### The formation energy and elastic constant C44 of crystals of space group P4/mmm

Calculated values of the formation energy and elastic constant C44 are given below for 15 crystals of space group P4/mmm. They were obtained with PBE, using CP2K.

```
crystal    formation energy (eV/atom)  C44 (GPa)
PdW                             0.116      145.8
ZrAlC2                          0.001       89.8
Li2AlPb                        -0.131       30.6
CaAg2IN                        -0.224       24.5
Ge4Se3S                        -0.242       29.7
TaMoC2                         -0.293      166.7
TaCo2Ir                        -0.368      193.0
MnPd                           -0.384       80.2
ZrZn2Al                        -0.404       75.2
CoRuSi2                        -0.418       62.9
Sc2InBiN4                      -0.506       85.9
K2CaIN                         -0.558       16.5
ZrTiC2                         -0.828      157.1
Tl2ICl                         -0.917        3.3
NbAlPb2O6                      -2.112      105.5
```

Of all entries, the elastic constant C44 of TaCo2Ir is the highest, with 193.0 GPa. The elastic constant C44 of Tl2ICl is the lowest, with 3.3 GPa. The values of the elastic constant C44 are scattered without apparent order when they are set against the formation energy. The 3 crystals that contain iodine have a mean elastic constant C44 of 14.8 GPa, while the mean for the remaining crystals is 101.9 GPa.